# Crystals that contain cobalt: calculated Fermi velocity and maximum atomic spin moment

The values in the table were obtained from LDA calculations in SIESTA and cover the Fermi velocity and maximum atomic spin moment of 9 crystals that contain cobalt.

| crystal | structure | mean Fermi velocity (×10⁵ m/s) | max. spin moment of an atom (μB) |
|---|---|---|---|
| Mn2CoSb | F-43m | 1.34 | 2.77 |
| Co2NiSn | Heusler | 1.96 | 0.82 |
| MnCo3 | P-6m2 | 2.68 | 1.11 |
| CoNiRu2 | P3m1 | 3.07 | 1.12 |
| AlCoCu | half-Heusler | 3.12 | 0.00 |
| CdCoS2 | R3m | 3.37 | 0.77 |
| Al2CoIr | P4/mmm | 3.55 | 0.00 |
| ZnCoTe2 | R3m | 3.69 | 0.87 |
| Al2CoAg | P4/mmm | 4.24 | 0.00 |

- Al2CoAg gave the highest Fermi velocity of all the crystals listed (4.24 ×10⁵ m/s), and Mn2CoSb gave the lowest Fermi velocity (1.34 ×10⁵ m/s).
- The Fermi velocity and the maximum atomic spin moment mostly ran in opposite directions: crystals with a higher Fermi velocity generally showed a smaller maximum atomic spin moment.
- The tendency did not hold for ZnCoTe2 and AlCoCu. Although the Fermi velocity of ZnCoTe2 was higher (3.69 ×10⁵ m/s, compared with 3.12 ×10⁵ m/s), its maximum atomic spin moment came out larger (0.87 μB, compared with 0.00 μB).
- For CoNiRu2 and AlCoCu, the Fermi velocity was almost the same (3.07 ×10⁵ m/s and 3.12 ×10⁵ m/s), while the maximum atomic spin moment was clearly different (1.12 μB and 0.00 μB).
- Splitting the table gave a mean Fermi velocity of 3.64 ×10⁵ m/s for the 3 crystals that contain aluminium and of 2.69 ×10⁵ m/s for the rest.